**Computed band gaps of crystals of space group Pn-3m**

For 8 crystals of space group Pn-3m, the table gives the band gaps as calculated with LDA. The calculations were run in GPAW. Before these calculations, the structures had been relaxed with PBE. The mean atomic mass is given by the formula alone, so it is not a calculated result.

| crystal | band gap (eV) | mean atomic mass (u) |
|---|---|---|
| Hg2O | 0.00 | 139 |
| In2O | 0.00 | 82 |
| Ag2O | 0.00 | 77 |
| Cu2O | 0.47 | 48 |
| Mg3P2 | 1.01 | 27 |
| GeC2N4 | 4.47 | 22 |
| Na2O | 0.62 | 21 |
| SiC2N4 | 4.15 | 15 |

If you separate the 5 crystals that contain oxygen from the others, the mean band gap comes to 0.22 eV for them and 3.21 eV for the rest. Crystals with a larger band gap mostly have a lower mean atomic mass. Compare Mg3P2 and Na2O: the band gap is larger for Mg3P2 (1.01 eV, against 0.62 eV), but the mean atomic mass is higher (27 u, against 21 u).